### Elastic constant C12, elastic constant C44 and volume per atom of crystals that contain magnesium

We calculated elastic constant C12, elastic constant C44 and volume per atom for 13 crystals that contain magnesium with PET-OMat-S, running UPET 0.3.1. The values follow.

```
crystal	structure	C12 (GPa)	C44 (GPa)	volume per atom (Å³)
MgAl2O4	spinel	137.29	140	9.744
MgTiCu2O4	P-6m2	142.07	37	11.531
MgO	zinc blende	94.85	81	12.288
MgCdCu4Sn2S8	P-42m	56.12	33	21.374
MgAgSb	P4/nmm	47.80	14	22.833
MgAuSb	half-Heusler	53.38	19	23.174
MgZn2Se3	I-4m2	23.70	30	24.710
Mg2Cd2HgS5	P3m1	44.80	17	25.087
MgHg5S6	P3m1	40.77	15	26.329
Mg2ZnCdSe4	P3m1	37.10	15	26.853
Mg2SbBr	R-3m	26.87	3	27.135
Mg2Zn5CdTe8	R3m	29.31	14	31.607
KMgAs	P6_3mc	25.11	7	33.592
```

Volume per atom and elastic constant C12 tend to move in opposite directions in this table. The tendency fails for Mg2ZnCdSe4 and MgZn2Se3: volume per atom 26.853 Å³ against 24.710 Å³, elastic constant C12 37.10 GPa against 23.70 GPa. The crystal with the larger volume per atom, Mg2ZnCdSe4, has the higher elastic constant C12. Split by whether they contain oxygen, the crystals give mean elastic constants C12 of 124.74 GPa for the 3 that do and 38.50 GPa for the others. The elastic constant C12 is highest for MgTiCu2O4 and lowest for MgZn2Se3.